RPBE calculations performed in the unnamed code provide the densities of the 18 crystals of two elements collected here. The mean atomic mass listed in the table is obtained from the formula and does not depend on the calculations.

| crystal | structure | density (g/cm³) | mean atomic mass (u) |
|---|---|---|---|
| PbS | P4/nmm | 7.1 | 119.6 |
| HgS | rock salt | 8.6 | 116.3 |
| NbPd2 | Immm | 10.4 | 101.9 |
| TaN | NiAs type | 14.6 | 97.5 |
| TaN | P6/mmm | 13.7 | 97.5 |
| TaC | rock salt | 14.1 | 96.5 |
| BaS | rock salt | 4.1 | 84.7 |
| As2Se | I4_1/amd | 5.6 | 76.3 |
| La2O3 | P-3m1 | 6.3 | 65.2 |
| MoSi2 | P6_222 | 6.1 | 50.7 |
| Al3Pd | Cu3Au type | 4.9 | 46.8 |
| YbH3 | Fm-3m | 8.6 | 44.0 |
| AlFe | CsCl type | 5.7 | 41.4 |
| ZrB2 | P6/mmm | 6.0 | 37.6 |
| NaCl | rock salt | 1.9 | 29.2 |
| LiCl | rock salt | 1.9 | 21.2 |
| LiF | CsCl type | 2.4 | 13.0 |
| LiH | rock salt | 0.8 | 4.0 |

TaN (NiAs type) and LiH mark the two ends of the density range, at 14.6 g/cm³ and 0.8 g/cm³ respectively. Density and mean atomic mass are positively correlated in this set: crystals whose density is higher mostly have a higher mean atomic mass. The trend does not hold for TaC and PbS. Although the density of TaC, 14.1 g/cm³, is higher than that of PbS, 7.1 g/cm³, the mean atomic mass of TaC (96.5 u) is lower than that of PbS (119.6 u). The volume per atom is 28.14 Å³ for PbS and 11.35 Å³ for TaC. This difference is sufficient to make PbS the less dense crystal even though its atoms are heavier, as density is the ratio of mean atomic mass to volume per atom.